For 14 crystals that contain gallium, I give the volumes per atom below. These are calculated values, obtained with PBE as implemented in VASP. I took the mean atomic mass from the formula, not from the calculations.

```
crystal,structure,volume per atom (Å³),mean atomic mass (u)
Sc4Ga3PN8,Pm,12.76,33
SmMnGaCu4,Pnma,15.56,76
Ca3Ga4Ni4,I-43m,18.36,58
GaB3Sb4,Pmm2,20.89,74
AlGa3As2P2,Pm,22.21,56
SrAl3Ga,F222,22.35,48
GaIn3AsP3,Ima2,25.70,73
Ga2In4As3P3,Cm,26.03,76
GaInAs2,Amm2,26.59,84
AlGa3Sb2As2,Fmm2,26.84,79
AlGaIn4As6,Cm,27.53,84
AlGa3In4Sb4As4,R3m,29.83,93
K2GaFeAs2,Cmce,30.37,59
GaInAg2Te4,I-4,33.31,114
```

The volume per atom is largest for GaInAg2Te4 and smallest for Sc4Ga3PN8, at 33.31 Å³ and 12.76 Å³ respectively. The volume per atom and the mean atomic mass tend to rise together in this table.

SrAl3Ga and SmMnGaCu4 do not fit the tendency. With 22.35 Å³ against 15.56 Å³, SrAl3Ga has the larger volume per atom, while its mean atomic mass of 48 u is lower than the 76 u of SmMnGaCu4. Mean volume per atom: 28.16 Å³ for the 6 crystals that contain indium, 21.17 Å³ for all others. AlGa3In4Sb4As4 and K2GaFeAs2 have nearly the same volume per atom (29.83 Å³ and 30.37 Å³), but clearly different mean atomic masses: 93 u and 59 u.